## Calculated mean nearest-neighbour distance and density of elemental crystals

For 8 elemental crystals, the mean nearest-neighbour distance and density come from calculations with HSE03 in VASP 6.6.1. The table collects them.

```json
[
  {"crystal": "Cu (fcc)", "mean nearest-neighbour distance (Å)": 2.565, "density (g/cm³)": 8.840},
  {"crystal": "Li (R-3m)", "mean nearest-neighbour distance (Å)": 3.053, "density (g/cm³)": 0.563},
  {"crystal": "Li (fcc)", "mean nearest-neighbour distance (Å)": 3.069, "density (g/cm³)": 0.564},
  {"crystal": "Te (P3_121)", "mean nearest-neighbour distance (Å)": 2.809, "density (g/cm³)": 5.926},
  {"crystal": "Li (bcc)", "mean nearest-neighbour distance (Å)": 2.989, "density (g/cm³)": 0.560},
  {"crystal": "Cu (hcp)", "mean nearest-neighbour distance (Å)": 2.569, "density (g/cm³)": 8.779},
  {"crystal": "Cu (bcc)", "mean nearest-neighbour distance (Å)": 2.500, "density (g/cm³)": 8.777},
  {"crystal": "Li (hcp)", "mean nearest-neighbour distance (Å)": 3.065, "density (g/cm³)": 0.562}
]
```

- The mean nearest-neighbour distance is largest for Li (fcc) (3.069 Å) and smallest for Cu (bcc) (2.500 Å).
- In general, a larger mean nearest-neighbour distance goes with a lower density.
- Compare Li (fcc) with Li (bcc). The mean nearest-neighbour distance is 3.069 Å for Li (fcc) and 2.989 Å for Li (bcc). The density is 0.564 g/cm³ for Li (fcc) and 0.560 g/cm³ for Li (bcc), so it is higher for the crystal with the larger mean nearest-neighbour distance.